Calculated here with PET-OMat-S in UPET: estimated Vickers hardness, Debye temperature and longitudinal speed of sound of 11 crystals that contain aluminium, one row per crystal. Calculations of this type leave open whether all these crystals can be made, and a number of them exist only on paper.

| crystal | estimated Vickers hardness (GPa) | elastic Debye temperature (K) | longitudinal speed of sound (km/s) |
|---|---|---|---|
| Al2In3Sb2As3 (R3m) | 3.74 | 242.2 | 4.07 |
| Al3InSb3As (Cm) | 3.94 | 259.4 | 4.35 |
| AlIn5P6 (Pm) | 5.00 | 313.3 | 4.98 |
| Al2InAs3 (Cmc2_1) | 5.04 | 314.1 | 4.93 |
| Al2Ga4Sb3P3 (Pm) | 5.10 | 314.5 | 4.85 |
| Al2SbAs (Pmm2) | 5.03 | 323.3 | 5.08 |
| Al2SbAs (C222) | 5.10 | 325.6 | 5.12 |
| Al3Sb2P (Imm2) | 5.00 | 331.7 | 5.25 |
| Al3SbAsP (Imm2) | 5.35 | 363.9 | 5.66 |
| Al2Ga2As3P (Fmm2) | 6.22 | 370.1 | 5.48 |
| Al3As2N (I-4m2) | 8.28 | 481.9 | 6.63 |

Sorting by Debye temperature roughly sorts by longitudinal speed of sound as well, with a higher Debye temperature usually meaning a higher longitudinal speed of sound. Compared with AlIn5P6, Al2Ga4Sb3P3 has a higher Debye temperature, 314.5 K against 313.3 K, and nevertheless a lower longitudinal speed of sound, 4.85 km/s against 4.98 km/s.